### On the density of states near the Fermi level, change in volume per atom and distance to the site's neighbours of point defects in crystals that contain iridium

The table below lists the density of states near the Fermi level, change in volume per atom and distance to the site's neighbours of 10 point defects in crystals that contain iridium, as calculated with PBE in the unnamed code.

| crystal | crystal structure | defect | DOS within 0.4 eV of the Fermi level (states/eV per atom) | change in volume (%) | mean distance to neighbours (Å) |
|---|---|---|---|---|---|
| Ti3Ir | Pm-3n | Fe-doped, cell of 32 atoms | 1.374 | -0.6 | 2.77 |
| FeNi4Ir2Ge | Pmmm | 6.25% Cu, −0.5% biaxial strain in the (100) plane | 0.895 | 0.2 | 2.61 |
| IrRu3O8 | R-3 | Cl-doped, cell of 24 atoms | 0.548 | 4.3 | 2.18 |
| Al3Cu2PtIr2 | Cmm2 | Mn-doped, cell of 32 atoms | 0.413 | -0.1 | 2.69 |
| Al4CuIr | R-3m | Pt-doped, cell of 24 atoms | 0.372 | 0.3 | 2.57 |
| LaIrGe3 | I4mm | 16.7% Ga | 0.335 | -0.1 | 2.62 |
| Ni5Pd2IrSi8 | Pm | 20% Li | 0.321 | 1.5 | 2.61 |
| IrWO5 | Amm2 | Nb-doped, cell of 28 atoms | 0.262 | 0.7 | 2.00 |
| NiPtIr2Si4 | Pm | Al-doped, cell of 32 atoms | 0.258 | 0.4 | 2.60 |
| Al4CoCu2Ir | Cmm2 | Fe-doped, cell of 32 atoms | 0.133 | 0.0 | 2.73 |

On the whole, where the change in volume per atom was larger, the distance to the site's neighbours was smaller. Compared with Pt-doped Al4CuIr, Ni5Pd2IrSi8 with 20% Li had a larger change in volume per atom, 1.5 % against 0.3 %, and yet a larger distance to the site's neighbours, 2.61 Å against 2.57 Å, contrary to the tendency. The change in volume per atom ranged from -0.6 % for Fe-doped Ti3Ir to 4.3 % for Cl-doped IrRu3O8.